I calculated the lattice parameter a and density of 8 crystals of space group P-43m with rVV10, using VASP 6.6.1, and the values are collected in the table below. Keep in mind that the mean atomic mass is not a computed result. It is fixed by the composition.

| crystal | a (Å) | density (g/cm³) | mean atomic mass (u) |
|---|---|---|---|
| Mg3Sb2As4 | 6.416 | 3.873 | 68.46 |
| In4Sb3N | 6.270 | 5.649 | 104.82 |
| Mg3Sb2P4 | 6.195 | 3.076 | 48.93 |
| In4As3N | 5.936 | 5.542 | 87.26 |
| In4P3N | 5.755 | 4.934 | 70.78 |
| YAl3N4 | 4.645 | 3.742 | 28.23 |
| ScAl3N4 | 4.542 | 3.224 | 22.74 |
| GaAl3N4 | 4.454 | 3.884 | 25.84 |

Of all the crystals here, Mg3Sb2As4 has the largest lattice parameter a, 6.416 Å, and GaAl3N4 the smallest lattice parameter a, 4.454 Å. I see a general trend: a larger lattice parameter a usually comes with a higher mean atomic mass. Compare Mg3Sb2As4 with In4As3N. The lattice parameter a of Mg3Sb2As4 is 6.416 Å, that of In4As3N 5.936 Å, but the mean atomic mass of Mg3Sb2As4, 68.46 u, is lower than that of In4As3N, 87.26 u. Going down the group, the lattice parameter a rises at every step: In4P3N 5.755 Å, In4As3N 5.936 Å, In4Sb3N 6.270 Å.